# Table of electron affinity, ionisation energy and minimum direct gap for films that contain arsenic

Below are the electron affinity, ionisation energy and minimum direct gap of 9 films that contain arsenic, all computed with SCAN using GPAW 26.7.0. Before these calculations, the crystal structures had been relaxed with r2SCAN.

| crystal | crystal structure | film | electron affinity (eV) | ionisation energy (eV) | minimum direct gap (eV) |
|---|---|---|---|---|---|
| GaAs(001) | Pa-3 | 10.6 Å | 4.2 | 5.000 | 0.80 |
| AlGaInAs3(010) | Imm2 | 10.3 Å | 4.2 | 5.172 | 1.29 |
| Al2SbAs(110) | – | 9 Å, As at the surface | 4.1 | 5.212 | 1.25 |
| AlGaBAs3(11-20) | P3m1 | 9.6 Å | 4.4 | 5.216 | 1.09 |
| Al2GaAs3(010) | Imm2 | 12.2 Å | 4.1 | 5.393 | 1.93 |
| Ga3As2P(010) | Imm2 | 5.9 Å | 4.8 | 5.421 | 1.04 |
| Al3AsPN(11-20) | P3m1 | 7.3 Å | 3.8 | 5.509 | 1.69 |
| AlAs(110) | zinc blende | 10.0 Å | 4.5 | 5.594 | 1.57 |
| Al2GaAsP2(11-20) | P3m1 | 5.9 Å | 5.0 | 5.712 | 0.78 |

Where the electron affinity is larger, the minimum direct gap is usually smaller. AlAs(110) goes against this: its electron affinity is larger than that of GaAs(001) (4.5 eV against 4.2 eV), yet its minimum direct gap is larger (1.57 eV against 0.80 eV). Al2GaAsP2(11-20) tops the table in electron affinity with 5.0 eV, while Al3AsPN(11-20) is at the bottom with 3.8 eV.